# Table of ionisation energy, minimum direct gap and electron affinity for films that contain germanium

This table reports calculated ionisation energy, minimum direct gap and electron affinity for 10 films that contain germanium. The calculations were made with PBE+D3(BJ) in VASP. The crystal structures were relaxed beforehand with a different method, PBE.

```
crystal	crystal structure	film	ionisation energy (eV)	minimum direct gap (eV)	electron affinity (eV)
GeO2(0001)	P3_121	11.5 Å	8.305	3.51	5.0
SiGeO4(100)	Cmmm	12.3 Å	8.030	2.58	5.5
GeSnO4(100)	P-42_1m	9.3 Å	7.949	1.49	6.5
Ge2N2O(010)	Cmc2_1	5.8 Å	6.405	1.42	5.0
ZnGeP2(110)	I-42d	7.8 Å	5.323	1.10	4.6
Ge3N4(0001)	P6_3/m	7.8 Å	5.926	0.72	5.2
Si3GeC2(100)	Imm2	9.7 Å	5.236	0.70	4.7
Al8SiGeC4(11-20)	–	7 Å, Ge at the surface	4.173	0.53	3.9
Si2Ge2SnC(010)	Cm	7.4 Å	4.578	0.40	4.3
Ge2SnPb(11-20)	P3m1	4.5 Å	4.588	0.38	4.2
```

- Where one crystal has a larger minimum direct gap than another, its ionisation energy is in most cases higher too.
- Compared with Ge2SnPb(11-20), Al8SiGeC4(11-20) has a larger minimum direct gap, 0.53 eV against 0.38 eV. Its ionisation energy, however, is lower: 4.173 eV for Al8SiGeC4(11-20) and 4.588 eV for Ge2SnPb(11-20).
- At 3.51 eV, the minimum direct gap of GeO2(0001) is the largest in the set. The smallest minimum direct gap belongs to Ge2SnPb(11-20), with 0.38 eV.
- Averaged over the 4 crystals that contain oxygen, the minimum direct gap is 2.25 eV. For the rest of the table, the mean is 0.64 eV.